### Computed defect formation energy and outward shift of the neighbours for a set of indium vacancies

We begin with a table of 13 indium vacancies. It shows the defect formation energy and outward shift of the neighbours of each crystal, calculated in VASP with PBEsol.

| crystal | crystal structure | defect | defect formation energy (eV) | mean outward shift of neighbours (Å) |
|---|---|---|---|---|
| In3BiO6 | R3 | In vacancy (site 1 of 3), cell of 29 atoms | 5.5 | 0.23 |
| In2CdO4 | Imma | In vacancy (6-fold site), cell of 27 atoms | 8.3 | 0.21 |
| InCuO2 | P6_3/mmc | In vacancy, cell of 31 atoms | 6.1 | 0.20 |
| ScInN2 | Pmc2_1 | In vacancy, cell of 31 atoms | 6.8 | 0.19 |
| AlIn5N6 | P3m1 | In vacancy (site 3 of 5), cell of 35 atoms | 6.3 | 0.14 |
| InBr | Cmcm | In vacancy, cell of 23 atoms | -0.8 | 0.02 |
| VInC2 | R3m | In vacancy, cell of 27 atoms | 4.6 | 0.01 |
| InPd5As | P4/mmm | In vacancy, cell of 27 atoms | 3.6 | -0.03 |
| In4As3P | R3m | In vacancy (site 3 of 4), cell of 31 atoms | 3.8 | -0.23 |
| InCuSn2P4 | I-4 | In vacancy, cell of 31 atoms | 3.0 | -0.29 |
| GaIn2SbAs2 | P3m1 | In vacancy (next to 3 As and 1 Sb), cell of 23 atoms | 2.5 | -0.40 |
| GaIn2As3 | I-4m2 | In vacancy, cell of 29 atoms | 3.1 | -0.43 |
| GaIn3Sb4 | R3m | In vacancy (site 1 of 3), cell of 31 atoms | 2.1 | -0.44 |

When we compare outward shift of the neighbours and defect formation energy, we find that the two tend to rise together: a larger outward shift of the neighbours mostly goes with a higher defect formation energy. Not every crystal fits this picture. For the In vacancy in InBr the outward shift of the neighbours is 0.02 Å, which is larger than the -0.43 Å of the In vacancy in GaIn2As3, but for the In vacancy in GaIn2As3 the defect formation energy is 3.1 eV, and that of the In vacancy in InBr, -0.8 eV, is lower. Of the crystals in the table, the In vacancy in In3BiO6 has the largest outward shift of the neighbours, 0.23 Å, and the In vacancy in GaIn3Sb4 has the smallest, -0.44 Å. In what follows, the defects carry no charge. Their energies assume that atoms are exchanged with the pure elements.